This section collects the elastic constant C12, shear modulus and linear thermal expansion coefficient at 300 K of 7 crystals of four elements. Every value was obtained from PBEsol calculations carried out in Quantum ESPRESSO.

```
crystal,C12 (GPa),shear modulus (GPa),linear thermal expansion at 300 K (×10⁻⁶/K)
Hf2NbC2N (I4mm),211,198.2,5.90
Zr2HfCN2 (I4/mmm),184,184.5,5.73
ZrHf2C2N (I4mm),158,198.9,5.50
MgCdC2O6 (R-3),88,48.2,10.26
LiMgCdPd (F-43m),71,27.5,16.91
ZnCdTeSe (R3m),34,17.6,7.40
CaZnSbF (P4/nmm),22,14.8,19.00
```

Sorting the crystals by shear modulus reveals a general tendency for the elastic constant C12 to be higher where the shear modulus is higher. Comparing ZrHf2C2N with Hf2NbC2N shows a departure from the tendency: ZrHf2C2N has the higher shear modulus (198.9 GPa versus 198.2 GPa) but the lower elastic constant C12 (158 GPa versus 211 GPa).